The table lists the band gaps of 10 crystals that contain beryllium, calculated with PBE in GPAW. A prior PBEsol relaxation fixes the structures used here. We take the mean atomic mass from the formula. It is not a calculation result.

| crystal | mean atomic mass (u) | band gap (eV) |
|---|---|---|
| BeGeBi2 (P3m1) | 124.90 | 0.00 |
| BePbAs2 (R3m) | 91.51 | 0.00 |
| BeAu (P2_13) | 102.99 | 0.00 |
| MnBe3Au3Hg (R3) | 109.18 | 0.00 |
| Ta3Be2 (P4/mbm) | 112.17 | 0.00 |
| ZnBe2Cd3Te6 (P1) | 98.85 | 1.45 |
| ZnBe2Cd3S6 (P1) | 51.08 | 2.04 |
| ZnBeO2 (I-42d) | 26.60 | 2.79 |
| BeO (zinc blende) | 12.51 | 7.50 |
| BeF2 (P6_222) | 15.67 | 7.90 |

In general, where the mean atomic mass is higher, the band gap is smaller. The trend fails for ZnBe2Cd3Te6 against BePbAs2: ZnBe2Cd3Te6 leads in mean atomic mass (98.85 u against 91.51 u), but its band gap is larger (1.45 eV against 0.00 eV). As a rule, PBE underestimates band gaps relative to measurement.